Computed minimum direct gaps for crystals of four elements

For 17 crystals of four elements, we calculated the minimum direct gaps. The calculations used rSCAN and were carried out in VASP. A separate method, PBEsol, was used to relax the structures first. The mean atomic mass comes from the formula alone, not from the calculations.

| crystal | structure | minimum direct gap (eV) | mean atomic mass (u) |
|---|---|---|---|
| Cd2Sn2SeS3 | Pm | 0.374 | 79.67 |
| ZrHf2TiO8 | Pmm2 | 3.224 | 52.01 |
| Tl2Ge2Br3Cl3 | P-4m2 | 0.411 | 90.01 |
| Al5InAs3P3 | P1 | 1.922 | 47.28 |
| YSc2In3N6 | C2 | 2.174 | 50.61 |
| La2ScInO6 | Fm-3m | 3.299 | 53.36 |
| BaSrZr2O6 | P4/mmm | 4.077 | 50.34 |
| Cs2Pb2I3Br3 | Pmm2 | 1.745 | 130.06 |
| CsRbSnI6 | F-43m | 0.153 | 122.05 |
| La2ScGaO6 | Fm-3m | 3.667 | 48.85 |
| CaZnCdSb2 | P3m1 | 0.358 | 92.28 |
| Sr2SnPbO6 | P4/mmm | 1.145 | 59.71 |
| BaZr2SnO6 | Pmm2 | 3.422 | 53.45 |
| Sr2HfTiO6 | Amm2 | 3.393 | 49.76 |
| Y2ScAlO6 | P-6m2 | 3.590 | 34.57 |
| Zr2HfTiO8 | Pmm2 | 2.181 | 44.73 |
| SnPbTeSe | Cm | 0.251 | 133.12 |

The mean atomic mass and the minimum direct gap mostly pull in opposite directions. A higher mean atomic mass usually comes with a smaller minimum direct gap. The tendency does not hold for BaZr2SnO6 and Al5InAs3P3. Of the two, BaZr2SnO6 has the higher mean atomic mass, at 53.45 u compared with 47.28 u. But its minimum direct gap of 3.422 eV is larger than the 1.922 eV of Al5InAs3P3. The tendency also breaks down for BaSrZr2O6 and Zr2HfTiO8. With 50.34 u, BaSrZr2O6 has a higher mean atomic mass than Zr2HfTiO8, which has 44.73 u. Even so, the minimum direct gap of BaSrZr2O6 is larger, at 4.077 eV versus 2.181 eV. Of all the crystals here, BaSrZr2O6 has the largest minimum direct gap, at 4.077 eV. CsRbSnI6 has the smallest, at 0.153 eV. Take YSc2In3N6 and BaSrZr2O6. Their mean atomic mass is almost equal, at 50.61 u and 50.34 u. Yet the minimum direct gap is 2.174 eV for one and 4.077 eV for the other.